Crystals of three elements: computed effective electron mass, volume per atom and band gap

This table holds 10 crystals of three elements. Its columns give the effective electron mass, volume per atom and band gap. All values came from LDA calculations in CP2K 2026.2. Measured band gaps are usually larger than those from LDA.

```
crystal                   electron mass (mₑ)  volume per atom (Å³)  band gap (eV)
Ca2NCl (R-3m)                           0.55                 17.94            2.3
Sn4Se3S5 (R3m)                          0.31                 23.61            0.4
KMgF3 (cubic perovskite)                0.49                 12.21            7.3
ZnHgS2 (P6_3mc)                         0.05                 21.54            0.3
KAgBr2 (P4/mmm)                         0.22                 26.56            0.8
BiSbO4 (Cmmm)                           0.37                 14.25            0.6
Al4GeO8 (C2/m)                          0.42                  9.64            4.1
AlGa2P3 (P3m1)                          0.35                 19.82            1.4
Si2SnC3 (I-4m2)                         0.28                 11.63            1.2
Y3GaN4 (P-43m)                          0.27                 15.72            0.4
```

We saw a tendency in the table. Where the band gap was larger, the effective electron mass was mostly larger too. KAgBr2 went against this. Its band gap was larger than that of Sn4Se3S5 (0.8 eV against 0.4 eV). Yet its effective electron mass was smaller: 0.22 mₑ against 0.31 mₑ.